## Density of states near the Fermi level, change in volume per atom and distance to the site's neighbours of point defects in crystals that contain copper

Listed here are 9 point defects in crystals that contain copper with their density of states near the Fermi level, change in volume per atom and distance to the site's neighbours, all calculated at the PBEsol level using the unnamed plane-wave code.

```
crystal       crystal structure                                           defect  DOS within 0.4 eV of the Fermi level (states/eV per atom)  change in volume (%)  mean distance to neighbours (Å)
CoCu4                      C2/m                                         12.5% Ni                                                       0.79                 −0.90                             2.49
TiAlCu2                 Heusler                       Ta-doped, cell of 32 atoms                                                       0.47                  0.50                             2.61
Ti2Al9Ni2Cu2               P3m1                                           25% Co                                                       0.46                 −0.13                             2.59
MgCu2O3                    Pmmn                        C-doped, cell of 48 atoms                                                       0.38                  0.19                             1.93
Al2Cu                    I4/mcm                                         6.25% Ni                                                       0.36                 −2.07                             2.86
Mg6CuSb                    Amm2                                         8.33% Cd                                                       0.34                 −1.86                             3.06
In4CuAg                    I422                                           25% Ge                                                       0.33                 −4.40                             3.22
Cu3Pd                      R-3m  11.1% Zn, −1% biaxial strain in the (111) plane                                                       0.33                 −0.35                             2.55
SrCuO2                   P4/mmm                        F-doped, cell of 32 atoms                                                       0.17                  0.80                             2.07
```

CoCu4 with 12.5% Ni has the highest density of states near the Fermi level in the table (0.79 states/eV per atom), and F-doped SrCuO2 the lowest density of states near the Fermi level (0.17 states/eV per atom). We see no obvious link between density of states near the Fermi level and distance to the site's neighbours in this set.